Formation energy and longitudinal speed of sound in crystals that contain selenium

What follows is a table of 13 crystals that contain selenium. For each, the formation energy and longitudinal speed of sound come from calculations with r2SCAN, carried out in the unnamed code.

| crystal | structure | formation energy (eV/atom) | longitudinal speed of sound (km/s) |
|---|---|---|---|
| ZrSe | NiAs type | -1.46 | 5.6 |
| Ga2CuPSeS | C222_1 | -0.60 | 5.3 |
| ZnCu2GeSe4 | I-42m | -0.43 | 4.4 |
| InCuSeS | Pm | -0.60 | 4.4 |
| BeCd2Se2S | I-4m2 | -0.78 | 4.3 |
| NaH3SeO5 | Cc | -1.12 | 4.1 |
| Sn4Se3S5 | R3m | -0.48 | 4.0 |
| Ga2CuAgTeSe3 | P1 | -0.48 | 4.0 |
| CaMgGaAgSe4 | I-4 | -1.12 | 3.8 |
| PdPt3Te5Se3 | R3 | -0.25 | 3.7 |
| SnSe2 | Fd-3m | -0.42 | 3.5 |
| ZnHg3Se4 | P-43m | -0.39 | 3.2 |
| Hg6Se5S | R3 | -0.24 | 3.0 |

As a rule of thumb, the longitudinal speed of sound runs against the formation energy here. A crystal whose formation energy is higher mostly has a longitudinal speed of sound that is lower. The tendency does not hold everywhere. Compared with CaMgGaAgSe4, ZnCu2GeSe4 has a higher formation energy (-0.43 eV/atom against -1.12 eV/atom) but a higher longitudinal speed of sound (4.4 km/s against 3.8 km/s). The formation energy ranges from -1.46 eV/atom for ZrSe up to -0.24 eV/atom for Hg6Se5S.